We calculated the mean nearest-neighbour distance and density of states near the Fermi level of 7 films that contain titanium with PBE in CP2K 2026.2. The table gives the values.

```
crystal	crystal structure	film	mean nearest-neighbour distance (Å)	DOS within 0.2 eV of the Fermi level (states/eV per atom)
Ti2Al3Ge(001)	–	12 Å, Ge at the surface	2.73	0.50
HfTiN2(110)	P4/mmm	4.3 Å	2.13	0.53
Ti2NbN3(010)	Immm	8.6 Å	2.09	0.54
TiSi2(001)	Fddd	10.6 Å	2.53	0.59
Ti2Ir2Si3Ge(010)	–	9 Å, Ge at the surface	2.42	0.68
TiPdSi2(100)	Pmn2_1	3.9 Å	2.49	0.82
TiPt(100)	–	9 Å, Pt at the surface	2.68	1.24
```

In this table, the density of states near the Fermi level and the mean nearest-neighbour distance showed no clear relation. Of the crystals in the table, TiPt(100) had the highest density of states near the Fermi level, at 1.24 states/eV per atom, and Ti2Al3Ge(001) the lowest density of states near the Fermi level, at 0.50 states/eV per atom.